## Calculated band gaps of crystals that contain barium

The table lists the band gaps of 12 crystals that contain barium, calculated with B3LYP in VASP. Structures had been relaxed with PBEsol before these calculations. No calculation lies behind the mean atomic mass. The formula fixes it. Some of these crystals exist only on paper. Calculations of this kind cannot tell which ones can be made.

```
crystal,band gap (eV),mean atomic mass (u)
Ba2ZrHfO6 (Fm-3m),5.3,64
BaSrTi2O6 (P4/mmm),3.6,42
BaSrSnPbO6 (F-43m),1.5,65
Ba3PbO (Pm-3m),0.5,127
Ba2ZrTiO6 (Amm2),4.6,51
Ba2ZrSnO6 (Fm-3m),6.2,58
Ba2TiSnO6 (Amm2),4.2,54
Ba2ZrTiO6 (Fm-3m),4.2,51
Ba2HfTiO6 (Amm2),4.6,60
Ba2HfTiO6 (P4mm),4.3,60
BaTiO3 (Amm2),3.9,47
BaF2 (fluorite),9.1,58
```

The largest band gap in the table belongs to BaF2 (9.1 eV), the smallest to Ba3PbO (0.5 eV). In this table, mean atomic mass and band gap show no clear relation. Nearly equal mean atomic mass does not mean nearly equal band gap. For Ba2ZrHfO6 and BaSrSnPbO6 the mean atomic mass is 64 u and 65 u, the band gap 5.3 eV and 1.5 eV.